In this exercise we look at 10 films that contain silicon. For each one, the work function and surface energy were calculated with PBEsol, using GPAW.

| crystal | crystal structure | film | work function (eV) | surface energy (J/m²) |
|---|---|---|---|---|
| W3Si4Ge2(100) | C2/m | 17.9 Å | 4.75 | 2.68 |
| TaSi2C3(11-20) | P3m1 | 9.5 Å | 4.23 | 2.23 |
| ZrTiSi4(001) | P2/c | 6.4 Å | 4.20 | 2.21 |
| ZrTiSi2(100) | Pmn2_1 | 5.6 Å | 3.93 | 2.07 |
| NiRuSiGe(001) | P2_1 | 4.7 Å | 4.89 | 1.86 |
| PdSi(100) | Pnma | 8.3 Å | 4.88 | 1.81 |
| ZrSiGe(110) | F222 | 4.4 Å | 3.85 | 1.64 |
| Si5Ge4C(100) | Imm2 | 5.6 Å | 4.69 | 1.07 |
| MoSiO4(100) | Cmmm | 6.3 Å | 5.45 | 0.98 |
| Sr2Si(110) | Pnma | 6.4 Å | 2.54 | 0.57 |

If we sort by surface energy, W3Si4Ge2(100) comes out on top with 2.68 J/m² and Sr2Si(110) ends up last with 0.57 J/m². If we sort the crystals by work function, the surface energy values come out in no recognisable order. Look at W3Si4Ge2(100) next to Si5Ge4C(100): a work function of 4.75 eV against 4.69 eV is hardly a difference, but a surface energy of 2.68 J/m² against 1.07 J/m² clearly is.